Minimum direct gap and lattice parameter a of crystals of space group P6_3/mcm that contain oxygen

The table lists the minimum direct gap and lattice parameter a of 6 crystals of space group P6_3/mcm that contain oxygen, as calculated with PBEsol in VASP.

| crystal | minimum direct gap (eV) | a (Å) |
|---|---|---|
| Li2CO3 | 4.112 | 4.593 |
| Tl2CO3 | 0.976 | 5.649 |
| Cs2CO3 | 3.401 | 6.044 |
| K2CO3 | 4.271 | 5.492 |
| Rb2CO3 | 3.817 | 5.724 |
| Na2CO3 | 4.675 | 5.020 |

With 6.044 Å, the lattice parameter a of Cs2CO3 is the largest in the table. That of Li2CO3, 4.593 Å, is the smallest. Crystals with a larger minimum direct gap tend to have a smaller lattice parameter a. One departure is seen for Cs2CO3, whose minimum direct gap of 3.401 eV is larger than the 0.976 eV of Tl2CO3, while its lattice parameter a of 6.044 Å is larger than the 5.649 Å of Tl2CO3.